**Crystals of three elements: volume per atom, shear modulus and density**

The table lists volume per atom, shear modulus and density for 16 crystals of three elements. All values were obtained from SevenNet-0 calculations in SevenNet.

```
crystal,structure,volume per atom (Å³),shear modulus (GPa),density (g/cm³)
In2SeS,Pmn2_1,26.9,10.6,5.25
GePb4C3,P-43m,22.5,13.7,8.63
Lu3PbS4,Pm-3m,21.5,15.9,8.30
SnPb3S4,Pm-3m,26.5,22.2,6.80
Al5Cu3Au2,C2/m,15.5,22.3,7.73
KVS2,R3m,20.8,22.4,3.07
SrZrC4,C2/m,14.3,29.6,4.40
Ru2AsP,Pmn2_1,14.6,36.7,8.74
YHfNi4,F-43m,14.5,37.2,9.60
Al3NiPt,P3m1,15.1,38.0,7.35
Ti3TaO8,C222,12.2,39.8,5.14
ScInN2,P3m1,15.3,43.3,5.11
FeNi2Pt,Pmm2,12.3,50.0,12.48
Nb4As3P,P1,17.6,50.6,7.41
CrMo3N4,P2/m,9.8,131.8,8.39
TaNbC2,C2/m,11.3,133.4,10.90
```

Among all entries, TaNbC2 has the highest shear modulus at 133.4 GPa, while In2SeS has the lowest at 10.6 GPa. In general, volume per atom falls as shear modulus rises in this set. For Nb4As3P and SrZrC4, the trend is reversed: 50.6 GPa against 29.6 GPa in shear modulus, but 17.6 Å³ against 14.3 Å³ in volume per atom, so the volume per atom of Nb4As3P is larger. ScInN2 and YHfNi4 also deviate from this trend. Although ScInN2 has the higher shear modulus (43.3 GPa against 37.2 GPa for YHfNi4), its volume per atom is larger, at 15.3 Å³ compared with 14.5 Å³. With a shear modulus of 22.2 GPa, SnPb3S4 is close to Al5Cu3Au2 (22.3 GPa). Their volumes per atom, however, are 26.5 Å³ and 15.5 Å³.